**Computed density of states near the Fermi level, maximum atomic spin moment and change in volume per atom: point defects in crystals that contain arsenic**

For 12 point defects in crystals that contain arsenic, the density of states near the Fermi level, maximum atomic spin moment and change in volume per atom were calculated with PBEsol. The calculations were run in the unnamed plane-wave code, and the results are collected in the table.

| crystal | crystal structure | defect | DOS within 0.4 eV of the Fermi level (states/eV per atom) | max. spin moment of an atom (μB) | change in volume (%) |
|---|---|---|---|---|---|
| CuAsS | Pnma | Mn-doped, cell of 24 atoms | 0.2 | 3.5 | 0.766 |
| In5As3N2 | R3m | Fe-doped, cell of 30 atoms | 0.2 | 3.1 | -2.146 |
| LiMnAs | P4/nmm | Cu-doped, cell of 24 atoms | 0.2 | 3.3 | -1.703 |
| Ba2Mn3As2O2 | I-4m2 | Te-doped, cell of 36 atoms | 0.4 | 3.4 | 1.474 |
| EuCd2As2 | P-3m1 | Y-doped, cell of 30 atoms | 0.6 | 6.8 | -0.763 |
| CaFe2As2 | I4/mmm | 25% Mn | 0.7 | 1.3 | 1.002 |
| TiAs | NiAs type | Co-doped, −0.8% biaxial strain in the (0001) plane, cell of 36 atoms | 0.8 | 0.9 | -0.901 |
| Ti4As3 | I-43d | Mn-doped, cell of 28 atoms | 0.8 | 2.9 | -0.517 |
| V3As2Se3 | P-62m | Si-doped, cell of 24 atoms | 0.8 | 0.9 | -0.879 |
| MnCrAs | P4/nmm | Mg-doped, cell of 24 atoms | 0.8 | 2.9 | 3.108 |
| BaCr2As2 | I4/mmm | Mn-doped, cell of 25 atoms | 0.9 | 2.3 | -0.419 |
| CeAs | rock salt | 25% Zr | 2.9 | 0.4 | -6.328 |

Density of states near the Fermi level and maximum atomic spin moment tend to run in opposite directions: where the density of states near the Fermi level is higher, the maximum atomic spin moment is mostly smaller. This does not hold for every pair. Y-doped EuCd2As2 has a higher density of states near the Fermi level than Fe-doped In5As3N2 (0.6 states/eV per atom against 0.2 states/eV per atom), but a larger maximum atomic spin moment (6.8 μB against 3.1 μB). For Y-doped EuCd2As2, a maximum atomic spin moment of 6.8 μB is calculated, which is the largest in the table. The smallest maximum atomic spin moment is that of CeAs with 25% Zr, 0.4 μB.